Electron affinity, band gap and ionisation energy across a set of sheets that contain bismuth

For 12 sheets that contain bismuth, the electron affinity, band gap and ionisation energy were calculated with LDA using GPAW 26.7.0, and the results are collected in the following table. All structures entering these calculations had previously been relaxed with PBE+D3(BJ).

| crystal | form | electron affinity (eV) | band gap (eV) | ionisation energy (eV) |
|---|---|---|---|---|
| BiBr3 | 2 layers | 4.29 | 2.690 | 6.982 |
| Bi2S3 | parallel, S over Bi | 5.62 | 0.678 | 6.293 |
| BiSbS3 | parallel, S over S | 5.35 | 0.676 | 6.027 |
| BiSbTeSe2 | turned 180°, Se over Sb | 5.04 | 0.509 | 5.552 |
| Bi4Te4SeS | single layer | 4.51 | 0.929 | 5.441 |
| BiSb3Te5Se | single layer | 4.62 | 0.602 | 5.223 |
| CaBiS2F | single layer | 4.55 | 0.648 | 5.196 |
| BiSbTe3 | turned 180°, Te over Te | 4.62 | 0.567 | 5.186 |
| Bi2Sb4Te6Se3 | single layer | 4.38 | 0.747 | 5.132 |
| BiSb5Te6Se3 | 2 layers | 4.48 | 0.410 | 4.888 |
| Bi2Sb4Te9 | 2 layers | 4.39 | 0.427 | 4.816 |
| MnBi2Te4 | parallel, Te over Bi | 4.50 | 0.268 | 4.765 |

Sorting the crystals by ionisation energy reveals a general tendency for the band gap to be larger where the ionisation energy is higher. The trend does not hold for every pair. For BiSbTeSe2 the ionisation energy is 5.552 eV, higher than the 5.132 eV of Bi2Sb4Te6Se3, but the band gap of BiSbTeSe2 is 0.509 eV, which is smaller than the 0.747 eV found for Bi2Sb4Te6Se3. At 2.690 eV, the band gap of BiBr3 is largest among these crystals, and at 0.268 eV, that of MnBi2Te4 is smallest. Averaged over the 8 crystals that contain tellurium, the band gap is 0.557 eV, compared with 1.173 eV for the others.